Volume per atom, density and net spin moment per atom in a set of crystals that contain lanthanum

For 11 crystals that contain lanthanum, the volume per atom, density and net spin moment per atom were calculated with PBEsol, using VASP, and are listed in the table. The column for mean atomic mass needs no calculation, since the formula determines it.

\begin{tabular}{lrrrrr}
\hline
crystal & structure & volume per atom (Å³) & density (g/cm³) & mean atomic mass (u) & net moment per atom (μB) \\
\hline
La2ScFeO6 & Pm & 14.93 & 5.3 & 47.5 & 0.42 \\
La2InRuO6 & I4/m & 12.94 & 7.6 & 59.0 & 0.10 \\
La2HfNiO6 & P4/mmm & 12.55 & 8.1 & 61.1 & 0.06 \\
LaNi3B4O12 & R32 & 9.55 & 4.8 & 27.5 & 0.15 \\
La2FeSiO6 & P4/mmm & 10.87 & 7.0 & 45.8 & 0.27 \\
BaLa2FeO6 & R-3 & 14.84 & 6.3 & 56.7 & 0.20 \\
Ba2LaRuO6 & P-1 & 15.31 & 6.6 & 61.1 & 0.30 \\
Li2LaNdO4 & I-4m2 & 14.77 & 5.1 & 45.1 & 0.38 \\
La2TiVO6 & Fm-3m & 11.69 & 6.7 & 47.3 & 0.16 \\
La2AlFeSe6 & Fm-3m & 22.27 & 6.2 & 83.4 & 0.24 \\
LaCoP3 & C2/m & 20.33 & 4.7 & 58.2 & 0.11 \\
\hline
\end{tabular}

Of all entries, LaNi3B4O12 shows the smallest volume per atom, 9.55 Å³, while La2AlFeSe6 shows the largest, 22.27 Å³. On the whole, the volume per atom and the mean atomic mass rise together: a larger volume per atom mostly goes with a higher mean atomic mass. One exception is La2ScFeO6. Its volume per atom of 14.93 Å³ is larger than the 12.55 Å³ of La2HfNiO6, but its mean atomic mass, 47.5 u, is lower than that of La2HfNiO6, 61.1 u.